Computed density of states near the Fermi level, mean nearest-neighbour distance and work function for films with (001) faces

The table below gives density of states near the Fermi level, mean nearest-neighbour distance and work function for 13 films with (001) faces. All values were obtained from PBEsol calculations carried out in Quantum ESPRESSO.

| crystal | crystal structure | film | DOS within 0.2 eV of the Fermi level (states/eV per atom) | mean nearest-neighbour distance (Å) | work function (eV) |
|---|---|---|---|---|---|
| Zr2HfN3(001) | I4/mmm | 6.8 Å | 0.32 | 2.21 | 2.1 |
| LiCoAs(001) | P4/nmm | 18.2 Å | 0.75 | 2.44 | 3.0 |
| Ti4NbN5(001) | Immm | 15.0 Å | 0.42 | 2.05 | 3.1 |
| LaSi(001) | – | 12 Å, La at the surface | 0.93 | 2.76 | 3.2 |
| Ti(001) | fcc | 8.1 Å | 1.80 | 2.73 | 4.1 |
| Nb3W3Si8Ge4(001) | – | 12 Å, Ge at the surface | 0.49 | 2.60 | 4.3 |
| ScC(001) | rock salt | 13.9 Å | 0.75 | 2.28 | 4.4 |
| FeCoMoB4(001) | – | 12 Å, Fe at the surface | 0.35 | 1.93 | 4.7 |
| TaW2(001) | Fmmm | 20.3 Å | 0.55 | 2.72 | 4.9 |
| ZnPt(001) | P2_13 | 9.7 Å | 0.38 | 2.53 | 5.0 |
| MoO2(001) | Fd-3m | 6.1 Å | 0.35 | 1.95 | 5.0 |
| TiW2(001) | Fmmm | 13.3 Å | 1.02 | 2.67 | 5.1 |
| VNiPt(001) | – | 8 Å, Pt at the surface | 1.07 | 2.44 | 5.2 |

A larger mean nearest-neighbour distance is mostly accompanied by a higher density of states near the Fermi level in this set, though not in every case. Compared with VNiPt(001), TaW2(001) has a larger mean nearest-neighbour distance (2.72 Å versus 2.44 Å) but a density of states near the Fermi level that is lower (0.55 states/eV per atom versus 1.07 states/eV per atom), contrary to the general tendency. One more departure from the trend concerns ZnPt(001) and ScC(001), where the crystal with the larger mean nearest-neighbour distance, ZnPt(001) at 2.53 Å against 2.28 Å, does not have the expected density of states near the Fermi level: its value of 0.38 states/eV per atom is lower than the 0.75 states/eV per atom found for ScC(001). Averaged over the 3 crystals that contain titanium, the density of states near the Fermi level is 1.08 states/eV per atom. For the remaining crystals, the average is 0.59 states/eV per atom. Among these crystals, Ti(001) has the highest density of states near the Fermi level, 1.80 states/eV per atom, and Zr2HfN3(001) the lowest, 0.32 states/eV per atom.